The table below lists density of states near the Fermi level, distance to the site's neighbours and change in volume per atom for 7 point defects in crystals that contain tantalum. All values were calculated with r2SCAN+D3(BJ) in VASP.

```json
[
  {"crystal": "TaWS4", "crystal structure": "P-6m2", "defect": "Cr-doped, cell of 24 atoms", "DOS within 0.4 eV of the Fermi level (states/eV per atom)": 0.34, "mean distance to neighbours (Å)": 2.3521, "change in volume (%)": -0.95},
  {"crystal": "ZrHfTa2Se8", "crystal structure": "P2/m", "defect": "6.25% As", "DOS within 0.4 eV of the Fermi level (states/eV per atom)": 0.35, "mean distance to neighbours (Å)": 2.6019, "change in volume (%)": -0.07},
  {"crystal": "TaW3S8", "crystal structure": "Pmm2", "defect": "Nb-doped, cell of 24 atoms", "DOS within 0.4 eV of the Fermi level (states/eV per atom)": 0.34, "mean distance to neighbours (Å)": 2.4480, "change in volume (%)": 1.16},
  {"crystal": "Hf2TaSnS8", "crystal structure": "P3m1", "defect": "La-doped, cell of 48 atoms", "DOS within 0.4 eV of the Fermi level (states/eV per atom)": 0.26, "mean distance to neighbours (Å)": 2.7404, "change in volume (%)": 1.63},
  {"crystal": "TaMoTeS3", "crystal structure": "P3m1", "defect": "Br-doped, cell of 24 atoms", "DOS within 0.4 eV of the Fermi level (states/eV per atom)": 0.26, "mean distance to neighbours (Å)": 2.7024, "change in volume (%)": 1.96},
  {"crystal": "TaWTeS3", "crystal structure": "P3m1", "defect": "Sb-doped, cell of 24 atoms", "DOS within 0.4 eV of the Fermi level (states/eV per atom)": 0.27, "mean distance to neighbours (Å)": 2.6283, "change in volume (%)": 3.24},
  {"crystal": "TaS2", "crystal structure": "CdI2 type", "defect": "25% Sc", "DOS within 0.4 eV of the Fermi level (states/eV per atom)": 0.31, "mean distance to neighbours (Å)": 2.5267, "change in volume (%)": 4.05}
]
```

The distance to the site's neighbours of La-doped Hf2TaSnS8 is the largest here, 2.7404 Å. The distance to the site's neighbours of Cr-doped TaWS4 is the smallest, 2.3521 Å. Distance to the site's neighbours and density of states near the Fermi level mostly move in opposite directions. Where the distance to the site's neighbours is larger, the density of states near the Fermi level is usually lower. Compare ZrHfTa2Se8 with 6.25% As with Cr-doped TaWS4. ZrHfTa2Se8 with 6.25% As has the larger distance to the site's neighbours of the two, 2.6019 Å against 2.3521 Å. Its density of states near the Fermi level is still higher, 0.35 states/eV per atom against 0.34 states/eV per atom. Split the table by whether the crystals contain tungsten. The 3 that do average 2.4761 Å in distance to the site's neighbours, the others 2.6429 Å.